Using Quantum ESPRESSO at the LDA level, the density of states near the Fermi level and lattice parameter a were computed for 11 crystals of space group P-6m2 that contain carbon, and the table below reports them.

```
crystal    DOS within 0.2 eV of the Fermi level (states/eV per atom)   a (Å)
CrBC                                                           0.700  2.7175
VBC                                                            0.639  2.7520
MnNi3B2C2                                                      0.599  3.1999
WBC                                                            0.511  2.7363
MnAu3B2C2                                                      0.493  3.0489
MoBC                                                           0.463  2.7939
TaNbC2                                                         0.415  3.0663
Na2Hg2SeC                                                      0.263  4.2962
ZrTiC2                                                         0.138  3.2937
In2CO                                                          0.124  3.8236
Ga2CO                                                          0.087  3.4584
```

The highest density of states near the Fermi level in this set belongs to CrBC (0.700 states/eV per atom), and the lowest density of states near the Fermi level belongs to Ga2CO (0.087 states/eV per atom). The two properties tend to move in opposite directions: where the lattice parameter a is larger, the density of states near the Fermi level is usually lower. Not every pair fits the tendency. The lattice parameter a of MnNi3B2C2 (3.1999 Å) is larger than that of MoBC (2.7939 Å), but the density of states near the Fermi level of MnNi3B2C2, 0.599 states/eV per atom, is higher than the 0.463 states/eV per atom found for MoBC. Likewise, Na2Hg2SeC has a larger lattice parameter a than Ga2CO (4.2962 Å against 3.4584 Å), and still the density of states near the Fermi level of Na2Hg2SeC is higher, with 0.263 states/eV per atom compared with 0.087 states/eV per atom. With one element stepping down its group through CrBC 0.700 states/eV per atom, MoBC 0.463 states/eV per atom, WBC 0.511 states/eV per atom, the density of states near the Fermi level follows no single direction. The 6 crystals that contain boron have a mean density of states near the Fermi level of 0.568 states/eV per atom, while the remaining crystals average 0.205 states/eV per atom.